The table lists the mean nearest-neighbour distance and formation energy of 12 crystals of space group Pmc2_1. All values were calculated with r2SCAN in the unnamed plane-wave code.

| crystal | mean nearest-neighbour distance (Å) | formation energy (eV/atom) |
|---|---|---|
| CoNiSi2 | 2.26 | -0.460 |
| HfWO5 | 1.84 | -2.653 |
| GaBP2 | 2.08 | -0.318 |
| InAuSnO4 | 2.07 | -1.269 |
| K2SrCdSb2 | 3.20 | -0.787 |
| CoNiSiGe | 2.28 | -0.294 |
| VCrAs2 | 2.40 | -0.303 |
| ZnAlNO | 1.86 | -1.694 |
| ZrTiSi2 | 2.54 | -0.854 |
| Zr2S3O | 2.42 | -2.122 |
| Ta2SiC | 2.22 | -0.193 |
| GaAlP2 | 2.36 | -0.627 |

The mean nearest-neighbour distance and the formation energy showed no clear relation in this table. The mean nearest-neighbour distance was largest for K2SrCdSb2 and smallest for HfWO5, with values of 3.20 Å and 1.84 Å.